The following 15 crystals that contain gallium are listed with their Young's modulus, minimum optical phonon frequency and density, as calculated in Quantum ESPRESSO with PBE.

```
crystal             Young's modulus (GPa)  min. optical phonon at Γ (cm⁻¹)  density (g/cm³)
LiGa2 (fluorite)                    17.44                            102.9             4.51
LiGaF4 (P-43m)                      36.05                            127.4             3.21
Al2GaInSb4 (P-42m)                  65.86                             44.8             4.77
Y2GaInN4 (P-42m)                    97.94                            122.1             5.42
AlGaF6 (R-3)                       102.38                             97.2             3.61
AlGaInP3 (Cm)                      105.53                             80.8             3.74
CaGa2P2 (P6_3/mmc)                 112.80                             56.4             3.74
AlGa2AsP2 (P3m1)                   114.87                             65.0             3.85
GaP (R-3m)                         121.09                             71.9             3.98
AlGaCu2O4 (P-3m1)                  179.73                             61.8             5.52
GaInN2 (P-4m2)                     185.37                            144.0             6.38
AlGaIn2O6 (P-6m2)                  208.13                             85.6             6.05
AlGa2N3 (P3m1)                     269.07                            121.2             5.06
ScGaN2 (P4/mmm)                    313.78                             72.5             5.49
Ru3GaC (Pm-3m)                     319.88                            −67.0             9.85
```

As a tendency, Young's modulus is higher in crystals whose density is higher. Against the tendency: density 4.51 g/cm³ for LiGa2 and 3.61 g/cm³ for AlGaF6, Young's modulus 17.44 GPa and 102.38 GPa. The Young's modulus of LiGa2 is thus lower despite its higher density.

Negative entries in the table denote imaginary phonon frequencies. An imaginary frequency means the structure is not stable in this form.